Below are the density, lattice parameter c and mean nearest-neighbour distance for 7 crystals of space group P-3m1 that contain platinum, calculated with optB88-vdW as implemented in VASP 6.6.1. The mean atomic mass does not depend on the calculations at all, as it is fixed by the formula.

| crystal | mean atomic mass (u) | density (g/cm³) | c (Å) | mean nearest-neighbour distance (Å) |
|---|---|---|---|---|
| Cs2PtF6 | 64 | 5.8 | 4.93 | 2.226 |
| ZnGa2Pt | 100 | 9.2 | 5.18 | 2.593 |
| ZnPtGe2 | 101 | 9.0 | 5.18 | 2.596 |
| K2PtC2 | 59 | 4.2 | 5.23 | 2.101 |
| ZnPtSn2 | 124 | 9.4 | 5.24 | 2.706 |
| Al3Pt2 | 94 | 9.6 | 5.26 | 2.527 |
| HgPt2Te3 | 162 | 10.5 | 5.55 | 2.709 |

Crystals with a higher density tend to have a larger lattice parameter c as well, though the trend is not strict. The trend breaks for ZnGa2Pt relative to K2PtC2, where a higher density (9.2 g/cm³ rather than 4.2 g/cm³) comes with a lattice parameter c that is smaller, namely 5.18 Å rather than 5.23 Å. The lattice parameter c spans from 4.93 Å for Cs2PtF6 up to 5.55 Å for HgPt2Te3.